Below are 15 crystals of space group Pm-3m with their volume per atom and elastic constant C12. We computed them with PET-OMat-S, using UPET 0.3.1. The mean atomic mass was not computed. It is taken from each formula.

```
crystal   volume per atom (Å³)  C12 (GPa)  mean atomic mass (u)
Si3Bi5                  28.219      10.87                141.14
Ca3AsBr3                30.305      11.79                 62.12
GaBi3Br3                33.364      19.34                133.77
SrEu3O4                 16.720      49.70                 75.94
InFe3C                  11.422      53.03                 58.87
Si                      16.135      57.61                 28.09
S                       17.231      67.18                 32.06
YPd3B                   16.098      97.61                 83.80
Zr3VC4                  12.123     104.20                 46.58
NbO                     12.903     122.94                 54.45
Co4C                    10.249     127.70                 49.55
CdCu3O4                 10.811     144.50                 45.88
Ti3GaN4                  9.750     152.21                 33.67
Ta3MoC4                 11.028     159.37                 85.86
ZnIr3N                  13.590     181.44                131.21
```

Crystals with a larger volume per atom mostly have a lower elastic constant C12. Not all crystals follow this. ZnIr3N has a larger volume per atom than Co4C, 13.590 Å³ against 10.249 Å³. Its elastic constant C12, 181.44 GPa, is still higher than the 127.70 GPa of Co4C. The elastic constant C12 is highest for ZnIr3N, with 181.44 GPa, and lowest for Si3Bi5, with 10.87 GPa.